This table lists the formation energy and volume per atom of 10 crystals of space group Cm, calculated with PBEsol in the unnamed plane-wave code.

| crystal | formation energy (eV/atom) | volume per atom (Å³) |
|---|---|---|
| Zn3Ga3Sb2AsS3 | -0.4130 | 22.985 |
| Ta3Nb4VC5N3 | -0.6412 | 10.791 |
| AlGaIn4As6 | -0.2469 | 26.224 |
| AlIn4Sb2P3 | -0.1642 | 27.535 |
| Si3C | 0.3403 | 13.105 |
| Si5C3 | 0.4655 | 13.389 |
| Hf2Ti4C3N3 | -1.4371 | 10.364 |
| Al2InB3Sb3As3 | 0.3103 | 21.281 |
| Ga4SbAs3 | -0.2345 | 24.058 |
| SiGe8Sn | 0.0261 | 23.557 |

Among these, AlIn4Sb2P3 has the largest volume per atom (27.535 Å³) and Hf2Ti4C3N3 has the smallest volume per atom (10.364 Å³). For this set, the volume per atom and the formation energy look largely unrelated. On average, the volume per atom is 11.912 Å³ for the 4 crystals that contain carbon and 24.273 Å³ for the rest.